**Numerical experiment: outward shift of the neighbours, maximum shift of a host atom and maximum gap near the Fermi level of point defects in crystals that contain oxygen**

For each of 8 point defects in crystals that contain oxygen, the outward shift of the neighbours, maximum shift of a host atom and maximum gap near the Fermi level were calculated with PBEsol in Quantum ESPRESSO 7.5 and entered in the table below.

| crystal | crystal structure | defect | mean outward shift of neighbours (Å) | max. shift of a host atom (Å) | max. gap near the Fermi level (eV) |
|---|---|---|---|---|---|
| LaGaO3 | R-3c | La-on-Ga antisite, cell of 30 atoms | 0.224 | 0.69 | 3.7 |
| K6MgO4 | P6_3mc | K-on-Mg antisite, cell of 44 atoms | 0.370 | 0.37 | 2.1 |
| SiO2 | P6_322 | O vacancy (site 2 of 2), cell of 35 atoms | -0.360 | 0.36 | 5.4 |
| Li2TaNbO6 | R3 | Ta-on-Li antisite (site 2 of 2), cell of 40 atoms | -0.025 | 0.18 | 2.7 |
| Mg2Ti3O8 | P6_3mc | O vacancy (next to 1 Mg and 3 Ti), cell of 25 atoms | -0.013 | 0.15 | 1.9 |
| La2SO2 | C2/m | O vacancy, +1.2% biaxial strain in the (10-10) plane, cell of 29 atoms | 0.112 | 0.13 | 2.3 |
| SiGeO4 | Pnc2 | Ge-on-Si antisite, cell of 24 atoms | 0.071 | 0.08 | 3.2 |
| LaYO3 | P3m1 | O vacancy (site 3 of 9), cell of 44 atoms | 0.021 | 0.08 | 2.9 |

The largest maximum gap near the Fermi level belongs to the O vacancy in SiO2 (5.4 eV) and the smallest to the O vacancy in Mg2Ti3O8 (1.9 eV). Between maximum gap near the Fermi level and outward shift of the neighbours the table reveals no consistent trend.